We consider 7 point defects in crystals that contain aluminium. Their distance to the site's neighbours and change in volume per atom were computed in GPAW at the r2SCAN+D3(BJ) level and are listed below.

```
crystal,crystal structure,defect,mean distance to neighbours (Å),change in volume (%)
Na3AlP2,Ibam,25% Te,2.825,9.9
Al2Cu,I4/mcm,25% Cd,2.680,8.1
AlN,wurtzite,"25% C, −0.5% biaxial strain in the (0001) plane",1.993,4.3
Al2GaAs3,P3m1,"Te-doped, cell of 24 atoms",2.671,2.6
AlInAs2,P-4m2,25% Si,2.527,-0.1
AlAg,WC type,"12.5% Si, −0.8% biaxial strain in the (0001) plane",2.830,-0.3
AlGa3Sb4,P-43m,25% Ge,2.467,-5.1
```

The change in volume per atom reaches its maximum for Na3AlP2 with 25% Te and its minimum for AlGa3Sb4 with 25% Ge. The two values are 9.9 % and −5.1 %. For these crystals, the distance to the site's neighbours and the change in volume per atom appear to be unrelated. Compare Na3AlP2 with 25% Te and AlAg with 12.5% Si. Their distance to the site's neighbours is nearly the same, 2.825 Å and 2.830 Å. Their change in volume per atom, however, differs clearly: 9.9 % and −0.3 %.